Here are 8 crystals that contain tantalum with their net spin moments per atom, calculated with PBEsol using VASP 6.6.1. Keep in mind that the mean atomic mass comes from the formula, not from the calculations. Whether all of these crystals can be made is not something these calculations tell us. Some are known only on paper.

| crystal | structure | mean atomic mass (u) | net moment per atom (μB) |
|---|---|---|---|
| Ta3FeS6 | P6_322 | 79 | 0.1 |
| Ta2Co7Mo4 | R3m | 89 | 0.0 |
| Ta5CrC6 | C2/m | 86 | 0.2 |
| TiTa3O8 | P2/m | 60 | 0.1 |
| Ta2NbCrN4 | P3m1 | 70 | 0.2 |
| Ta4Co6CuRh | Cm | 104 | 0.2 |
| TaFePb2O6 | Pmma | 75 | 0.4 |
| Ta4Co7Ge6 | Im-3m | 92 | 0.3 |

In terms of net spin moment per atom, the range runs from 0.0 μB for Ta2Co7Mo4 up to 0.4 μB for TaFePb2O6. For these crystals, the mean atomic mass does not follow the net spin moment per atom in any obvious way.